Calculations with vdW-DF-C09 in SIESTA 5.4.2 were carried out for 9 crystals that contain sulfur, and the resulting density, longitudinal speed of sound and Debye temperature are tabulated below.

| crystal | structure | density (g/cm³) | longitudinal speed of sound (km/s) | elastic Debye temperature (K) |
|---|---|---|---|---|
| Ag2PbS2 | P-3m1 | 7.5 | 3.7 | 200.0 |
| CdPbSeS | R3m | 7.4 | 3.6 | 210.2 |
| Cs2HgS | Heusler | 6.1 | 2.5 | 131.0 |
| WSO2 | P4/mmm | 6.0 | 7.1 | 498.3 |
| WS2O | P4/mmm | 5.3 | 6.5 | 419.2 |
| W2S5O | I4/mmm | 4.9 | 6.0 | 349.6 |
| WS3 | ReO3 type | 4.6 | 6.0 | 350.4 |
| Li2ZnSnS4 | I-42m | 3.2 | 4.8 | 293.8 |
| Ca2SO | P4/mmm | 2.9 | 7.1 | 542.1 |

On the whole, a higher longitudinal speed of sound is accompanied by a higher Debye temperature, though some exceptions occur. An exception to this is found in Ag2PbS2 and CdPbSeS. The longitudinal speed of sound of Ag2PbS2 is higher (3.7 km/s against 3.6 km/s), yet its Debye temperature is lower, at 200.0 K compared with 210.2 K.

A mean Debye temperature of 452.3 K is obtained for the 4 crystals that contain oxygen, and one of 237.1 K for the rest. Of the crystals listed, Ca2SO has the highest Debye temperature (542.1 K), while Cs2HgS has the lowest Debye temperature (131.0 K).